This table collects r2SCAN results for the substitution energy and density of states near the Fermi level of 14 point defects in crystals that contain iridium. I performed the calculations with VASP 6.6.1.

\begin{tabular}{lrrrr}
\hline
crystal & crystal structure & defect & substitution energy (eV) & DOS within 0.4 eV of the Fermi level (states/eV per atom) \\
\hline
Zr2Ir & I4/mcm & Si-doped, cell of 24 atoms & 0.44 & 1.08 \\
PtIrMo6 & Pm-3 & Au-doped, cell of 32 atoms & 0.99 & 0.99 \\
IrRu5 & R32 & Pt-doped, cell of 24 atoms & 0.31 & 0.82 \\
NbIr & P4/mmm & Hf-doped, cell of 32 atoms & -0.67 & 0.78 \\
ScIr2 & cubic Laves & Mg-doped, cell of 24 atoms & 1.63 & 0.75 \\
PdIrGe & P4/nmm & Al-doped, cell of 24 atoms & -0.58 & 0.62 \\
Ti2Al2Cu2PtIr & P-4m2 & Si-doped, cell of 32 atoms & 0.60 & 0.47 \\
IrO2 & P4\_2/mnm & Al-doped, cell of 24 atoms & -5.81 & 0.45 \\
IrSn2 & fluorite & Co-doped, cell of 24 atoms & 1.12 & 0.43 \\
Ba2IrO4 & I4/mmm & Al-doped, cell of 35 atoms & -6.38 & 0.43 \\
ThIr3B2 & P6/mmm & Ru-doped, cell of 36 atoms & 0.26 & 0.38 \\
LaIrSi3 & I4mm & Pt-doped, cell of 25 atoms & 0.06 & 0.30 \\
BaIr2B2 & I4/mmm & C-doped, cell of 25 atoms & 1.76 & 0.28 \\
NiIr2RuSi8 & Cmmm & Zn-doped, cell of 24 atoms & 2.66 & 0.26 \\
\hline
\end{tabular}

I find the highest substitution energy for Zn-doped NiIr2RuSi8 and the lowest for Al-doped Ba2IrO4, at 2.66 eV and −6.38 eV respectively. In these data, knowing the substitution energy of a crystal says little about its density of states near the Fermi level.